# Films with (110) faces: ionisation energy, surface energy and electron affinity

We calculated the ionisation energy, surface energy and electron affinity of 9 films with (110) faces with PBE, using GPAW 26.7.0. The results are collected in the table.

| crystal | crystal structure | film | ionisation energy (eV) | surface energy (J/m²) | electron affinity (eV) |
|---|---|---|---|---|---|
| ZrHfO4(110) | I4_1/a | 5.4 Å | 5.466 | 1.58 | 2.6 |
| HfO2(110) | I4_1/amd | 5.7 Å | 6.728 | 1.50 | 2.9 |
| BAs(110) | zinc blende | 11.9 Å | 5.119 | 1.47 | 4.9 |
| KCl(110) | rock salt | 20.3 Å | 5.798 | 0.25 | 1.4 |
| ZnTe(110) | zinc blende | 8.7 Å | 5.231 | 0.24 | 3.5 |
| CsH(110) | CsCl type | 10.9 Å | 2.842 | 0.15 | 0.8 |
| Cs2GeF6(110) | Fm-3m | 13.0 Å | 7.997 | 0.13 | 2.2 |
| CsI(110) | CsCl type | 13.2 Å | 4.952 | 0.10 | 1.6 |
| CsKSnCl6(110) | F-43m | 11.1 Å | 7.241 | 0.06 | 4.6 |

Sorting the crystals by surface energy did not bring the electron affinity into any clear order. Averaged over the 4 crystals that contain caesium, the surface energy was 0.11 J/m². For the remaining crystals the mean was 1.01 J/m². ZrHfO4(110) came out with the highest surface energy, 1.58 J/m², while CsKSnCl6(110) had the lowest surface energy, 0.06 J/m².